The table lists the substitution energy, distance to the site's neighbours and change in volume per atom of 14 point defects in crystals that contain germanium. All values were calculated with MACE-MPA-0 in MACE 0.3.16.

| crystal | crystal structure | defect | substitution energy (eV) | mean distance to neighbours (Å) | change in volume (%) |
|---|---|---|---|---|---|
| SiGe3O8 | Cmmm | N-doped, cell of 24 atoms | 4.5 | 1.86 | 0.897 |
| SiGeO4 | P2_12_12 | Bi-doped, cell of 24 atoms | 4.2 | 2.13 | 7.000 |
| LaPd2Ge2 | I4/mmm | Zr-doped, cell of 25 atoms | 1.7 | 3.29 | -2.974 |
| FeGe | P2_13 | In-doped, cell of 32 atoms | 1.1 | 2.77 | 2.309 |
| Si4Ge3C | P-43m | Pb-doped, cell of 32 atoms | 1.0 | 2.66 | 2.171 |
| TiVGe4 | F222 | Mn-doped, cell of 36 atoms | 1.0 | 2.78 | 0.499 |
| Ge | P6_3/mmc | Te-doped, cell of 72 atoms | 0.9 | 2.72 | 0.726 |
| BeCdGe2P4 | I-4 | Ag-doped, cell of 40 atoms | 0.3 | 2.46 | -1.020 |
| MoSiGe | I4mm | Al-doped, cell of 27 atoms | 0.0 | 2.70 | 0.561 |
| Mg2Ge | antifluorite | Sb-doped, cell of 24 atoms | 0.0 | 2.93 | 2.560 |
| SiGe3 | R3m | P-doped, cell of 28 atoms | 0.0 | 2.42 | -0.657 |
| Si3Ge2 | Cm | P-doped, cell of 30 atoms | -0.1 | 2.37 | -0.817 |
| SiGe2C | P-4m2 | P-doped, cell of 32 atoms | -0.3 | 2.34 | 0.063 |
| Ge3N4 | I-43d | Al-doped, cell of 28 atoms | -2.0 | 1.88 | -0.433 |

The smallest distance to the site's neighbours belongs to N-doped SiGe3O8 (1.86 Å). The largest belongs to Zr-doped LaPd2Ge2 (3.29 Å). There is no clear trend between the substitution energy and the distance to the site's neighbours among these crystals.

The defect energies assume neutral defects. Atoms are exchanged with the pure elements.